We calculated the band gap, volume per atom and bulk modulus of 8 crystals of space group P4/nmm that contain oxygen at the r2SCAN level with the unnamed plane-wave code. The values are listed in the table below. We note that the mean atomic mass follows from the composition and was not computed.

```
crystal     band gap (eV)  volume per atom (Å³)  bulk modulus (GPa)  mean atomic mass (u)
LaPbO                0.00                  24.3                  62                   121
LaZnSbO              0.20                  21.5                  66                    86
LaSnO                0.00                  23.5                  66                    91
NbPO5                3.74                  12.1                 110                    29
TaPO5                4.41                  11.9                 146                    42
WO3                  0.94                  13.9                 165                    58
BaSrHfSnO6           3.25                  14.0                 168                    62
BaSrHfTiO6           2.24                  13.4                 176                    55
```

In most cases, a crystal whose volume per atom is larger has a band gap that is smaller. BaSrHfSnO6 and WO3 provide a counterexample. The volume per atom of BaSrHfSnO6 is larger (14.0 Å³ against 13.9 Å³), but the band gap of BaSrHfSnO6 is larger (3.25 eV against 0.94 eV).

Of the crystals listed, 3 contain lanthanum. Their band gap averages 0.07 eV, whereas the remaining crystals average 2.92 eV. WO3 (13.9 Å³) and BaSrHfSnO6 (14.0 Å³) differ little in volume per atom. Their band gaps, 0.94 eV and 3.25 eV, are however clearly distinct.